Calculated formation energy and maximum atomic spin moment for crystals that contain lithium

For 13 crystals that contain lithium, I calculated the formation energy and maximum atomic spin moment with PBE+U in VASP, and the results are in the table below.

```json
[
  {"crystal": "Li4NbNi3O8", "structure": "R-3m", "formation energy (eV/atom)": -2.011, "max. spin moment of an atom (μB)": 1.67},
  {"crystal": "Li8CrO6", "structure": "P6_3cm", "formation energy (eV/atom)": -2.162, "max. spin moment of an atom (μB)": 1.96},
  {"crystal": "LiNiHgF6", "structure": "P-31c", "formation energy (eV/atom)": -2.152, "max. spin moment of an atom (μB)": 2.31},
  {"crystal": "Li2Cr3BiO8", "structure": "R-3m", "formation energy (eV/atom)": -2.148, "max. spin moment of an atom (μB)": 2.94},
  {"crystal": "Rb3LiMnO4", "structure": "C2/c", "formation energy (eV/atom)": -1.667, "max. spin moment of an atom (μB)": 3.77},
  {"crystal": "Li4Mn3CoO8", "structure": "P2", "formation energy (eV/atom)": -2.043, "max. spin moment of an atom (μB)": 3.82},
  {"crystal": "Li2MnCu2O4", "structure": "Cmcm", "formation energy (eV/atom)": -1.505, "max. spin moment of an atom (μB)": 3.99},
  {"crystal": "Na3Li2FeO4", "structure": "Pmn2_1", "formation energy (eV/atom)": -1.779, "max. spin moment of an atom (μB)": 4.14},
  {"crystal": "Li4Fe3BiO8", "structure": "R-3m", "formation energy (eV/atom)": -1.812, "max. spin moment of an atom (μB)": 4.25},
  {"crystal": "LiFe2Co3O8", "structure": "R3m", "formation energy (eV/atom)": -1.586, "max. spin moment of an atom (μB)": 4.25},
  {"crystal": "LiTiFeO4", "structure": "Imma", "formation energy (eV/atom)": -2.629, "max. spin moment of an atom (μB)": 4.27},
  {"crystal": "LiMg6FeO8", "structure": "P4/mmm", "formation energy (eV/atom)": -2.771, "max. spin moment of an atom (μB)": 4.32},
  {"crystal": "RbLi7Mn2O6", "structure": "C2/m", "formation energy (eV/atom)": -1.921, "max. spin moment of an atom (μB)": 4.45}
]
```

The highest formation energy belongs to Li2MnCu2O4 (-1.505 eV/atom), while LiMg6FeO8 has the lowest (-2.771 eV/atom). For these crystals, the formation energy does not follow the maximum atomic spin moment in any obvious way.